Crystals of two elements: Debye temperature, density of states near the Fermi level and minimum optical phonon frequency

Below you find the Debye temperature, density of states near the Fermi level and minimum optical phonon frequency of 9 crystals of two elements. None of these values were measured. They were calculated with optB88-vdW in CP2K 2026.2.

| crystal | structure | elastic Debye temperature (K) | DOS within 0.2 eV of the Fermi level (states/eV per atom) | min. optical phonon at Γ (cm⁻¹) |
|---|---|---|---|---|
| OsO3 | ReO3 type | 562.1 | 0.389 | 186.3 |
| CoSi2 | fluorite | 494.4 | 0.354 | 310.7 |
| NiSi2 | fluorite | 432.4 | 0.303 | 298.2 |
| LaH2 | fluorite | 348.3 | 0.296 | 790.8 |
| TaN | NiAs type | 550.9 | 0.264 | 142.5 |
| LiAu2 | CdI2 type | 171.4 | 0.259 | 32.8 |
| YH2 | fluorite | 521.1 | 0.226 | 906.1 |
| ReO3 | ReO3 type | 587.1 | 0.222 | 364.2 |
| TaAs | WC type | 371.8 | 0.155 | 231.7 |

The Debye temperature does not rise or fall in any clear way with the minimum optical phonon frequency. For these crystals, the two seem unrelated.